The following table gives calculated values for 14 crystals of three elements. The maximum zone-centre phonon frequency without LO shift, mean nearest-neighbour distance, elastic constant C11 and elastic constant C33 were computed with PET-OMAD-S, and all runs were performed with UPET.

```
crystal   structure  max. phonon at Γ, no LO shift (cm⁻¹)  mean nearest-neighbour distance (Å)  C11 (GPa)  C33 (GPa)
BiSbO4       I4_1/a                                670.32                                 2.00        190      161.3
V3B3N8          P-6                               1027.05                                 1.63        333      272.4
Mg4TlSb        R-3m                                240.08                                 2.85         75       76.4
LaPO4      I4_1/amd                                988.12                                 1.70        129      242.8
Be2CdS3       I-4m2                                604.22                                 2.18        135      134.6
ZnAl4Cu        I422                                304.31                                 2.56        144      146.6
Nb3Al3N8       R-3m                                902.55                                 1.97        336      461.9
Hf2AgN3        R-3m                                689.33                                 2.12        316      366.8
ZrHfN2     I4_1/amd                                529.82                                 2.24        560      561.6
TaInC2       P6_3mc                                817.33                                 2.06        232      177.1
Hf4CN2        I-4m2                                591.84                                 2.23        415      403.2
Ga4In3N7        R3m                                681.14                                 1.99        257      315.8
Cd2AsH       P4/mmm                                590.83                                 2.36        103      114.5
In2AsP        I-42d                                317.93                                 2.57         84       83.5
```

Of the crystals in the table, ZrHfN2 has the highest elastic constant C33, at 561.6 GPa, and Mg4TlSb the lowest, at 76.4 GPa. In general, the higher the elastic constant C11, the higher the elastic constant C33, with some exceptions. BiSbO4 and LaPO4 form an exception: the higher elastic constant C11 belongs to BiSbO4 (190 GPa, compared with 129 GPa), whereas its elastic constant C33 (161.3 GPa) is lower than that of LaPO4 (242.8 GPa). Averaged over the 6 crystals that contain nitrogen, the elastic constant C33 is 396.9 GPa. For the remaining crystals the mean is 142.1 GPa.